# Ionisation energy and surface energy for a set of films that contain niobium

The following 10 films that contain niobium are listed with their ionisation energy and surface energy, as calculated with PBEsol in the unnamed program.

\begin{tabular}{lrrrr}
\hline
crystal & crystal structure & film & ionisation energy (eV) & surface energy (J/m²) \\
\hline
NbAlO4(010) & Pbcn & 5.6 Å & 7.452 & 0.81 \\
GdNbO4(001) & I4\_1/a & 8.3 Å & 7.130 & 0.87 \\
Li2NbBiO6(11-20) & R-3 & 7.8 Å & 7.037 & 1.09 \\
NbGaO4(001) & P2/c & 12.4 Å & 6.876 & 1.34 \\
NbBiO4(110) & Cmc2\_1 & 7.6 Å & 6.711 & 0.51 \\
TaNbO5(010) & P2\_1/m & 5.7 Å & 6.201 & 0.71 \\
Nb2O5(010) & Pmmn & 12.9 Å & 5.817 & 0.72 \\
Ba2YNbO6(110) & Fm-3m & 6.0 Å & 5.034 & 1.23 \\
MgNb2S4(100) & Pnnm & 5.7 Å & 4.208 & 1.29 \\
NbVO4(100) & Imm2 & 3.9 Å & 3.980 & 0.46 \\
\hline
\end{tabular}

The surface energy does not follow the ionisation energy in any clear way for these crystals. The surface energy ranges from 0.46 J/m² for NbVO4(100) to 1.34 J/m² for NbGaO4(001).